Calculations with SevenNet-l3i5+D3(BJ) in SevenNet provided the elastic constant C12, elastic constant C13 and Young's modulus of the 13 crystals of two elements in the table. The column of mean atomic masses follows from the formulas and requires no calculation of the crystals.

\begin{tabular}{lrrrrr}
\hline
crystal & structure & mean atomic mass (u) & C12 (GPa) & C13 (GPa) & Young's modulus (GPa) \\
\hline
AlAs & wurtzite & 50.95 & 57.5 & 44.30 & 78.52 \\
ZnS & P6\_3mc & 48.72 & 62.1 & 47.66 & 77.63 \\
ZrS2 & CdI2 type & 51.78 & 32.5 & 14.57 & 64.19 \\
InAs & wurtzite & 94.87 & 41.4 & 37.13 & 55.35 \\
MgS & P6\_3mc & 28.18 & 51.2 & 43.88 & 50.45 \\
In2S3 & R-3m & 65.16 & 48.5 & 17.98 & 46.64 \\
Bi2Se3 & R-3m & 130.97 & 27.8 & 23.31 & 39.99 \\
CdS & wurtzite & 72.23 & 52.4 & 45.26 & 35.39 \\
CdS & P6\_3mc & 72.23 & 52.6 & 45.42 & 35.08 \\
CdSe & wurtzite & 95.69 & 44.1 & 37.00 & 32.75 \\
HgS & P6\_3mc & 116.33 & 50.4 & 43.48 & 31.59 \\
CdTe & wurtzite & 120.00 & 36.4 & 29.99 & 28.40 \\
KN3 & P4/mmm & 20.28 & 13.7 & 13.94 & 18.78 \\
\hline
\end{tabular}

The elastic constant C12 tends to increase with the elastic constant C13: crystals whose elastic constant C13 is higher mostly have a higher elastic constant C12. Although the elastic constant C13 of InAs (37.13 GPa) is higher than that of In2S3 (17.98 GPa), the elastic constant C12 of InAs (41.4 GPa) is lower than that of In2S3 (48.5 GPa). Among the listed crystals, the elastic constant C13 is highest for ZnS (47.66 GPa) and lowest for KN3 (13.94 GPa).